Table of minimum direct gaps for crystals of space group Pm

In this exercise we work with 6 crystals of space group Pm, whose minimum direct gaps were computed at the SCAN level in GPAW 26.7.0. The crystal structures used here had previously been relaxed with rev-vdW-DF2. Only the mean atomic mass was obtained without calculation, simply from the formula.

```
crystal       mean atomic mass (u)  minimum direct gap (eV)
Ge4S3O                          50                     1.51
Ge2Sn2TeSe2S                    88                     0.39
Ge3SnTeSe3                      88                     0.78
Ge4Te2SeS                       82                     0.49
SnPb3TeSe3                     138                     0.17
Ge4TeSe2S                       76                     0.73
```

At the top of the range stands Ge4S3O, with a minimum direct gap of 1.51 eV. At the bottom stands SnPb3TeSe3, with 0.17 eV. Next, set mean atomic mass against minimum direct gap. On the whole, the crystals with a higher mean atomic mass are those with a smaller minimum direct gap. Against the tendency, Ge3SnTeSe3 combines a higher mean atomic mass than Ge4Te2SeS (88 u against 82 u) with a minimum direct gap that is larger (0.78 eV against 0.49 eV).

Not all of the crystals here need be makeable, and calculations of this kind cannot settle that. Some exist only on paper.